We calculated gap between filled and empty levels and change in volume per atom for 21 point defects in crystals that contain oxygen. The method was PBEsol and the program was the unnamed code. The results are collected in the table below.

| crystal | crystal structure | defect | gap between filled and empty levels (eV) | change in volume (%) |
|---|---|---|---|---|
| AuPO4 | C2/c | Ge-doped, cell of 36 atoms | 0.15 | −2.288 |
| Ta2O5 | C2/c | Na-doped, cell of 28 atoms | 0.03 | 4.422 |
| Mg3Zn2O5 | I4/mmm | Bi-doped, cell of 50 atoms | 0.00 | 4.874 |
| Mg5Zn3O8 | R3m | 12.5% F | 0.00 | 11.593 |
| Na3VO4 | I-42m | Mo-doped, cell of 32 atoms | 0.32 | 1.333 |
| LiNbO3 | R3c | 7.14% Cu | 1.53 | 0.350 |
| BaNi2As2O8 | R-3 | In-doped, cell of 52 atoms | 0.00 | 1.742 |
| SrO2 | Cmcm | Y-doped, cell of 36 atoms | 0.85 | −1.538 |
| Zr2HfTiO8 | C222 | Sb-doped, cell of 36 atoms | 0.07 | 0.397 |
| SiO2 | rutile | Pb-doped, cell of 48 atoms | 3.33 | 4.490 |
| BaTiO3 | Amm2 | Lu-doped, cell of 40 atoms | 0.00 | −1.966 |
| ZrO2 | rutile | Cl-doped, cell of 24 atoms | 0.00 | 3.655 |
| TiBi2O5 | Cmc2_1 | P-doped, cell of 32 atoms | 0.36 | 3.669 |
| La2SeO2 | P-3m1 | Eu-doped, cell of 30 atoms | 0.00 | −0.645 |
| LuVO4 | I4_1/a | Ge-doped, cell of 24 atoms | 0.00 | 0.064 |
| SrTiO3 | cubic perovskite | Ge-doped, cell of 40 atoms | 1.91 | −0.858 |
| Al3GaO6 | R3 | Zn-doped, cell of 40 atoms | 0.00 | 0.396 |
| SrTaNO2 | C2/m | Y-doped, cell of 40 atoms | 0.00 | −0.990 |
| Mg2Pd3O8 | P6_3mc | Ir-doped, cell of 26 atoms | 0.21 | 0.701 |
| Sc2GaInO6 | R3 | Cd-doped, cell of 40 atoms | 0.00 | 2.355 |
| AgMo2BiO8 | I-4 | Pb-doped, cell of 48 atoms | 0.00 | 1.695 |

The change in volume per atom and the gap between filled and empty levels show no clear relation in this table. Compare Na-doped Ta2O5 with Pb-doped SiO2. With a change in volume per atom of 4.422 % and 4.490 %, the two are close. With a gap between filled and empty levels of 0.03 eV and 3.33 eV, they are not.